Notes on films that contain phosphorus: mean nearest-neighbour distance and surface energy

The following 19 films that contain phosphorus were calculated with PBE. The program was VASP 6.6.1. The table shows their mean nearest-neighbour distance and surface energy.

```
crystal	crystal structure	film	mean nearest-neighbour distance (Å)	surface energy (J/m²)
Al4AsP3(11-20)	R3m	9.8 Å	2.3684	0.83
GaP(11-20)	wurtzite	3.9 Å	2.3055	0.53
Ga2SbP(11-20)	R3m	8.3 Å	2.4487	0.42
In2SbP(11-20)	P3m1	8.9 Å	2.6287	0.29
Ga2AsP(100)	C2/m	19.7 Å	2.3913	0.92
Mg2PBr(11-20)	R3m	16.9 Å	2.4866	0.34
Ir2P(111)	antifluorite	12.9 Å	2.4017	1.85
Ca4AsPI2(010)	C2/m	10.9 Å	2.9285	0.67
Al5GaAs4P2(010)	Cm	12.0 Å	2.4052	0.80
Al3Sb2P(100)	I-4m2	10.6 Å	2.5265	0.57
GaIn4As3P2(100)	Imm2	4.2 Å	2.5224	0.41
Al4SbAs2P(11-20)	R3m	10.2 Å	2.4521	0.61
InBP2(11-20)	P3m1	5.5 Å	2.0956	0.18
LuScP2(110)	P4/mmm	5.4 Å	2.6625	0.74
In3As2P(11-20)	P3m1	6.5 Å	2.6163	0.51
Ta2AsP(11-20)	P-6m2	8.4 Å	2.5231	2.20
Ga3In2P5(100)	Imm2	4.0 Å	2.3578	0.50
Ga4As3P(010)	Cm	4.0 Å	2.3804	0.46
Al2GaAsP2(11-20)	P3m1	5.9 Å	2.3764	0.81
```

Of all entries, Ta2AsP(11-20) has the highest surface energy (2.20 J/m²). At the other end stands InBP2(11-20), with 0.18 J/m². For these crystals, the surface energy and the mean nearest-neighbour distance appear to be unrelated. Consider the 5 crystals that contain indium. Their mean surface energy is 0.38 J/m². The remaining crystals average 0.84 J/m².